## Crystals of space group Pm that contain oxygen: mean nearest-neighbour distance, density and minimum direct gap

Calculated with r2SCAN+D3(BJ) in VASP: mean nearest-neighbour distance, density and minimum direct gap of 8 crystals of space group Pm that contain oxygen.

```
crystal     mean nearest-neighbour distance (Å)  density (g/cm³)  minimum direct gap (eV)
Li2C2SN2O                                1.4409              1.6                     4.83
Au2C2SN2O                                1.4497              5.9                     2.18
Ag2C2SN2O                                1.4776              4.0                     2.68
TaNb2VO10                                1.8169              5.8                     2.47
ZnCd2SnO4                                2.0477              6.7                     1.03
ZnSnO2                                   2.0550              6.1                     0.77
Mg2CdSn5O8                               2.0909              5.4                     1.17
ZnSn5O6                                  2.1309              6.1                     1.93
```

The mean nearest-neighbour distance ranges from 1.4409 Å for Li2C2SN2O to 2.1309 Å for ZnSn5O6. The table shows a tendency: a larger mean nearest-neighbour distance goes mostly with a smaller minimum direct gap. ZnSn5O6 and ZnCd2SnO4 go against this. ZnSn5O6 has the larger mean nearest-neighbour distance (2.1309 Å against 2.0477 Å), yet its minimum direct gap is larger: 1.93 eV against 1.03 eV. Nearly equal mean nearest-neighbour distance (1.4409 Å for Li2C2SN2O, 1.4497 Å for Au2C2SN2O) comes here with clearly different minimum direct gap, 4.83 eV against 2.18 eV.